## Point defects in crystals that contain oxygen: calculated change in volume per atom, gap between filled and empty levels and distance to the site's neighbours

The values in this table were calculated, not taken from elsewhere: change in volume per atom, gap between filled and empty levels and distance to the site's neighbours for 10 point defects in crystals that contain oxygen, from r2SCAN runs in the unnamed plane-wave code.

```
crystal,crystal structure,defect,change in volume (%),gap between filled and empty levels (eV),mean distance to neighbours (Å)
ZnAl2O4,spinel,12.5% Se,1.97,2.71,2.149
In2Si2O7,C2/m,"Mn-doped, cell of 33 atoms",-1.75,1.26,2.057
ZnWO4,P2/c,"P-doped, cell of 24 atoms",17.90,1.24,2.252
AlGaIn2O6,P-6m2,"Ge-doped, cell of 40 atoms",-0.87,0.00,1.961
Cu2O,Pn-3m,3.12% Ge,1.02,0.00,2.132
NiMoO4,P2/c,"N-doped, cell of 24 atoms",-0.67,0.00,1.890
InO,I4/mmm,5.56% Pb,2.14,0.00,2.285
SrTiO3,P4/mmm,"F-doped, +1.5% biaxial strain in the (001) plane, cell of 30 atoms",0.86,0.00,2.102
MgZn4O5,R3m,"Ga-doped, cell of 30 atoms",0.79,0.00,1.881
SnSiO4,I-4,"Ag-doped, cell of 30 atoms",-2.35,0.00,1.950
```

- There was a general tendency for a larger change in volume per atom to go with a larger distance to the site's neighbours.
- This did not hold for Ga-doped MgZn4O5 compared with Mn-doped In2Si2O7. With a larger change in volume per atom of 0.79 % against -1.75 %, Ga-doped MgZn4O5 still had a smaller distance to the site's neighbours, 1.881 Å against 2.057 Å.
- In terms of change in volume per atom, P-doped ZnWO4 was at the top with 17.90 % and Ag-doped SnSiO4 at the bottom with -2.35 %.